### Crystals that contain phosphorus, calculated band gaps

The 12 crystals that contain phosphorus in the table come with their band gaps. These are LDA results from GPAW. The geometries come from an earlier relaxation with r2SCAN. The mean atomic mass follows directly from each formula. With LDA, calculated band gaps usually come out below the measured values.

<table>
<tr><th>crystal</th><th>structure</th><th>band gap (eV)</th><th>mean atomic mass (u)</th></tr>
<tr><td>BaNaP6</td><td>Cm</td><td>0.000</td><td>43.3</td></tr>
<tr><td>Ga2PN</td><td>P-3m1</td><td>0.000</td><td>46.1</td></tr>
<tr><td>Ga6AsP2N3</td><td>P3m1</td><td>0.000</td><td>49.8</td></tr>
<tr><td>Ga4InP5</td><td>Cm</td><td>1.270</td><td>54.9</td></tr>
<tr><td>BiPS4</td><td>Cmcm</td><td>1.002</td><td>61.4</td></tr>
<tr><td>GaInP2</td><td>P3m1</td><td>0.541</td><td>61.6</td></tr>
<tr><td>AlInAsP</td><td>P3m1</td><td>0.584</td><td>61.9</td></tr>
<tr><td>Ga8As5P3</td><td>P2</td><td>0.802</td><td>64.1</td></tr>
<tr><td>GaIn2P3</td><td>Imm2</td><td>0.625</td><td>65.4</td></tr>
<tr><td>Ga2In4As3P3</td><td>Cm</td><td>0.000</td><td>76.4</td></tr>
<tr><td>OsP2</td><td>Pnnm</td><td>0.722</td><td>84.1</td></tr>
<tr><td>Ta2NbP3</td><td>P3m1</td><td>0.000</td><td>91.3</td></tr>
</table>

The table shows no clear link between band gap and mean atomic mass.